### A table of calculated mean nearest-neighbour distance and energy above the bulk for sheets that contain tellurium

For 7 sheets that contain tellurium, the mean nearest-neighbour distance and energy above the bulk were computed at the LDA level with SIESTA. The values are given in the table.

| crystal | form | mean nearest-neighbour distance (Å) | energy above the bulk (J/m²) |
|---|---|---|---|
| Pt2TeS | 4 layers | 2.464 | 0.667 |
| Cu2TeS | single layer | 2.364 | 0.666 |
| Pt3Te2Se4 | single layer | 2.573 | 0.619 |
| InSnBiTe4 | 2 layers | 3.026 | 0.382 |
| VTe2 | single layer | 2.681 | 0.375 |
| MoTeSe | 3 layers | 2.625 | 0.366 |
| GaIn2Te4 | single layer | 2.759 | 0.307 |

- Among these crystals, the energy above the bulk was highest for Pt2TeS, with 0.667 J/m², and lowest for GaIn2Te4, with 0.307 J/m².
- In general, a larger mean nearest-neighbour distance went together with a lower energy above the bulk, although not in every case.
- The comparison of InSnBiTe4 with MoTeSe ran counter to this: a mean nearest-neighbour distance of 3.026 Å against 2.625 Å came with an energy above the bulk of 0.382 J/m² against 0.366 J/m², so the energy above the bulk of InSnBiTe4 was higher.